For 14 films that contain cadmium, we calculated ionisation energy, electron affinity and band gap with PBE0@PBE in GPAW. The results are in the table. Geometries were taken from an earlier relaxation with r2SCAN.

| crystal | crystal structure | film | ionisation energy (eV) | electron affinity (eV) | band gap (eV) |
|---|---|---|---|---|---|
| Cd2Sn3O8(100) | C2/m | 10.6 Å | 7.99 | 4.0 | 4.0 |
| MgCdSeS(11-20) | P3m1 | 6.2 Å | 6.97 | 3.1 | 3.9 |
| CsCdBr3(10-10) | P6_3/mmc | 6.6 Å | 6.94 | 1.8 | 5.1 |
| Zn2CdSe3(11-20) | P3m1 | 4.1 Å | 6.87 | 3.0 | 3.9 |
| Cd2HgS3(11-20) | P3m1 | 6.2 Å | 6.77 | 3.8 | 3.0 |
| CdSe(110) | zinc blende | 4.3 Å | 6.70 | 3.3 | 3.4 |
| Cd2TeSe(11-20) | P3m1 | 8.9 Å | 6.44 | 3.6 | 2.9 |
| CaCd2C3N6(010) | C2/m | 16.0 Å | 6.41 | 2.0 | 4.4 |
| ZnCd2Te2Se(010) | Imm2 | 4.4 Å | 6.10 | 3.1 | 3.0 |
| CdTe(10-10) | wurtzite | 15.8 Å | 6.09 | 3.6 | 2.5 |
| Cd4PbS5(010) | C2/m | 7.8 Å | 5.89 | 3.6 | 2.3 |
| CaCd2P2(11-20) | P-3m1 | 4.3 Å | 5.39 | 3.0 | 2.4 |
| BaCd2P2(10-11) | P-3m1 | 3.4 Å | 4.58 | 2.1 | 2.4 |
| BaCdAsF(100) | P4/nmm | 4.4 Å | 4.39 | 2.3 | 2.1 |

Where the band gap is larger, the ionisation energy is usually higher too. Not all crystals follow this. CaCd2C3N6(010) has a larger band gap than Cd2HgS3(11-20), 4.4 eV against 3.0 eV. Its ionisation energy, 6.41 eV, is still lower than the 6.77 eV of Cd2HgS3(11-20). In band gap, BaCdAsF(100) sits at the bottom with 2.1 eV. CsCdBr3(10-10) sits at the top with 5.1 eV.